Below are calculated values for 10 crystals that contain aluminium. The table gives the longitudinal speed of sound, minimum optical phonon frequency and elastic constant C11, computed with MACE-MPA-0 in MACE.

```
crystal     structure  longitudinal speed of sound (km/s)  min. optical phonon at Γ (cm⁻¹)  C11 (GPa)
LaAlO3           R-3c                                 7.2                               43        336
TiAl2Ru3       P4/mmm                                 6.7                              116        386
Al2AsP           R-3m                                 6.3                              114        150
Ba2AlSbO6      P4/mmm                                 6.2                              104        247
ThAl8Fe4       I4/mmm                                 6.2                               97        252
AlInS3            R3c                                 5.6                               80        137
TiTaAl3Co3       R-3m                                 5.5                              −67        253
Mg2AlAgS4       I-42m                                 5.4                               59         75
AlCuAg           P3m1                                 4.4                               77        135
Ba2AlOsS6       Fm-3m                                 4.3                             −133        108
```

Crystals with a higher elastic constant C11 mostly have a higher longitudinal speed of sound as well. Compare TiTaAl3Co3 with Al2AsP. The elastic constant C11 is 253 GPa for TiTaAl3Co3 and 150 GPa for Al2AsP. The longitudinal speed of sound is 5.5 km/s for TiTaAl3Co3 and 6.3 km/s for Al2AsP, so it is lower for the crystal with the higher elastic constant C11. The 3 crystals that contain sulfur have a mean longitudinal speed of sound of 5.1 km/s. The others have a mean of 6.1 km/s. Negative entries in the phonon table mark imaginary frequencies. Where one appears, the structure is not stable in this form.